Calculated with PET-OMat-S in UPET 0.3.1, the isotopically pure lattice thermal conductivity at 300 K, Young's modulus and elastic constant C11 of 7 crystals of space group P3m1 are listed here.

| crystal | lattice thermal conductivity at 300 K, single isotopes (W/(m K)) | Young's modulus (GPa) | C11 (GPa) |
|---|---|---|---|
| ZnCd5Te4Se2 | 3 | 39.2 | 58 |
| Mg2ZnCdSe4 | 6 | 46.3 | 71 |
| SiGe2Pb3 | 8 | 59.9 | 76 |
| MgZn3Se4 | 11 | 61.3 | 86 |
| Ga2InSbAs2 | 5 | 64.1 | 76 |
| AlIn5As3P3 | 19 | 75.8 | 101 |
| GaAlP2 | 48 | 118.1 | 148 |

GaAlP2 has the highest isotopically pure lattice thermal conductivity at 300 K in the table, 48 W/(m K). The lowest belongs to ZnCd5Te4Se2, with 3 W/(m K). Crystals with a higher isotopically pure lattice thermal conductivity at 300 K mostly have a higher elastic constant C11 as well. An exception is Mg2ZnCdSe4. Its isotopically pure lattice thermal conductivity at 300 K, 6 W/(m K), is higher than that of Ga2InSbAs2, 5 W/(m K), but its elastic constant C11, 71 GPa, is lower than the 76 GPa of Ga2InSbAs2.